### Computed minimum direct gap, electron affinity and ionisation energy of selected films with (11-20) faces that contain arsenic

The table lists the minimum direct gap, electron affinity and ionisation energy of 7 films with (11-20) faces that contain arsenic. All values were calculated with optB88-vdW in CP2K. Each crystal structure was first relaxed with PBEsol. The present values were calculated afterwards.

| crystal | crystal structure | film | minimum direct gap (eV) | electron affinity (eV) | ionisation energy (eV) |
|---|---|---|---|---|---|
| Ga3In2As5(11-20) | R3m | 6.2 Å | 0.7 | 4.635 | 5.0 |
| Al2SbAs(11-20) | R3m | 10.5 Å | 1.1 | 4.604 | 5.2 |
| AlTlAsP(11-20) | P3m1 | 8.2 Å | 1.2 | 4.360 | 5.5 |
| Ga5As4P(11-20) | R3m | 7.9 Å | 1.3 | 4.141 | 5.2 |
| Ga3SbAs2(11-20) | P3m1 | 4.1 Å | 1.6 | 3.907 | 5.1 |
| AlInSbAs(11-20) | R3m | 4.3 Å | 1.6 | 3.758 | 5.3 |
| AlGa4As3P2(11-20) | R3m | 3.9 Å | 1.9 | 3.845 | 5.6 |

Where the minimum direct gap is larger, the electron affinity is mostly smaller. An exception appears with AlGa4As3P2(11-20) and AlInSbAs(11-20). With 1.9 eV, AlGa4As3P2(11-20) has the larger minimum direct gap, while AlInSbAs(11-20) has 1.6 eV. The electron affinity of AlGa4As3P2(11-20), 3.845 eV, is larger than the 3.758 eV of AlInSbAs(11-20). Sorted by minimum direct gap, the table starts with Ga3In2As5(11-20) at 0.7 eV. It ends with AlGa4As3P2(11-20) at 1.9 eV.